For 9 crystals of three elements, the following table gives the formation energy, density and mean nearest-neighbour distance as calculated with PBEsol in VASP. Keep in mind that the mean atomic mass column is taken from the formula, not from the calculations.

| crystal | structure | mean atomic mass (u) | formation energy (eV/atom) | density (g/cm³) | mean nearest-neighbour distance (Å) |
|---|---|---|---|---|---|
| Cd5Se4S | R3m | 91 | -0.5665 | 5.5 | 2.602 |
| EuCuSb | P6_3/mmc | 112 | -0.7499 | 8.1 | 2.795 |
| Ga3InSb4 | I-42m | 101 | -0.1002 | 5.6 | 2.671 |
| Ti2SiGe | P2/m | 49 | -0.5715 | 5.5 | 2.602 |
| Ge5Se3S2 | Immm | 66 | -0.2418 | 5.4 | 2.714 |
| HgSnSe2 | P4/mmm | 119 | -0.2902 | 8.1 | 2.897 |
| Mg4H7F | Amm2 | 10 | -0.6196 | 1.7 | 1.932 |
| Fe2Co2Ni | I4mm | 58 | 0.0694 | 8.8 | 2.399 |
| TiCoP | half-Heusler | 46 | -1.0987 | 5.8 | 2.333 |

Of all the crystals in the table, HgSnSe2 has the largest mean nearest-neighbour distance at 2.897 Å, while Mg4H7F has the smallest mean nearest-neighbour distance at 1.932 Å. The mean nearest-neighbour distance and the mean atomic mass mostly go up together in this table: a larger mean nearest-neighbour distance usually comes with a higher mean atomic mass. Not every crystal fits, though. Ti2SiGe has a larger mean nearest-neighbour distance than Fe2Co2Ni (2.602 Å against 2.399 Å), yet a lower mean atomic mass (49 u against 58 u).